Below are 19 crystals that contain phosphorus with their Grüneisen parameter and Young's modulus, each calculated with PBEsol using Quantum ESPRESSO.

| crystal | Grüneisen parameter at 300 K | Young's modulus (GPa) |
|---|---|---|
| Al3SbAsP (Cm) | 0.4 | 95 |
| AlP (zinc blende) | 0.5 | 117 |
| InP (P4_2/mnm) | 0.5 | 60 |
| GaAlP2 (P3m1) | 0.5 | 121 |
| B2PN (P-4m2) | 0.9 | 491 |
| CdP4 (P2_1/c) | 1.0 | 77 |
| KMgP (P4/nmm) | 1.2 | 53 |
| FeP2 (Pnnm) | 1.2 | 392 |
| TaNbP2 (Pc) | 1.4 | 309 |
| VP (NiAs type) | 1.4 | 285 |
| La4AsP3 (Pm-3m) | 1.5 | 113 |
| Mo3P2C (R32) | 1.6 | 368 |
| Y2SbP (P4/mmm) | 1.7 | 117 |
| Al2AsP (R-3m) | 1.8 | 126 |
| Li4Zn4PN3 (P-43m) | 1.9 | 155 |
| Sc4Sb3P (Pm-3m) | 1.9 | 110 |
| InP (rock salt) | 2.1 | 104 |
| Al2PN (R-3m) | 2.4 | 148 |
| AlPt5P (P4/mmm) | 2.7 | 228 |

B2PN shows the highest Young's modulus in the table, at 491 GPa, while KMgP shows the lowest Young's modulus, at 53 GPa. Knowing the Young's modulus of a crystal here says little about its Grüneisen parameter.